The table below lists the band gaps of 7 crystals of space group R-3m that contain selenium, calculated with r2SCAN in VASP. Unlike the other columns, the mean atomic mass is taken from the formula rather than from the calculations.

| crystal | mean atomic mass (u) | band gap (eV) |
|---|---|---|
| Sr2SeO | 68 | 2.4 |
| Sr2TeSe | 95 | 2.2 |
| Ca2TeSe | 72 | 1.9 |
| MgCdSe2 | 74 | 1.1 |
| Bi2Se3 | 131 | 0.8 |
| GePbSe2 | 109 | 0.3 |
| Pt3Sn2Se2 | 140 | 0.0 |

In terms of band gap, Sr2SeO comes out on top with 2.4 eV, and Pt3Sn2Se2 at the bottom with 0.0 eV. Where a crystal has a larger band gap than another, its mean atomic mass is in most cases lower. Exceptions exist, such as Sr2TeSe compared with Ca2TeSe. The band gap of Sr2TeSe (2.2 eV) is larger than that of Ca2TeSe (1.9 eV), but its mean atomic mass (95 u) is higher than 72 u.